## Calculated minimum direct gap, mean nearest-neighbour distance and ionisation energy for films with (11-20) faces

We ran PBEsol calculations in GPAW for 11 films with (11-20) faces. The table shows the resulting minimum direct gap, mean nearest-neighbour distance and ionisation energy.

```
crystal,crystal structure,film,minimum direct gap (eV),mean nearest-neighbour distance (Å),ionisation energy (eV)
ZrSiC2(11-20),R3m,9.9 Å,0.88,1.9342,3.66
ZnHgS2(11-20),P3m1,3.9 Å,2.22,2.2967,6.09
LuCuS2(11-20),P3m1,3.8 Å,1.99,2.3010,5.21
AlInS3(11-20),R3c,9.4 Å,1.35,2.3437,6.17
ScAlIn2As4(11-20),P3m1,8.4 Å,1.21,2.5377,5.21
GeSnTeS(11-20),R3m,4.1 Å,1.29,2.5587,4.85
Cd2AsBr(11-20),P3m1,8.9 Å,0.82,2.5823,5.18
NaAgBrCl(11-20),R3m,8.1 Å,2.35,2.6380,5.58
AgInTe2(11-20),R3m,8.8 Å,0.48,2.7290,4.59
BaAgAs(11-20),P6_3/mmc,9.1 Å,0.45,2.7798,3.41
CdPbTe2(11-20),R-3m,4.4 Å,1.38,2.8242,4.92
```

- On the whole, the minimum direct gap is larger in crystals whose ionisation energy is higher.
- The tendency does not hold for ScAlIn2As4(11-20) compared with CdPbTe2(11-20). ScAlIn2As4(11-20) has the higher ionisation energy, 5.21 eV against 4.92 eV. Its minimum direct gap of 1.21 eV is still smaller than the 1.38 eV of CdPbTe2(11-20).
- The ionisation energy ranges from 3.41 eV for BaAgAs(11-20) to 6.17 eV for AlInS3(11-20).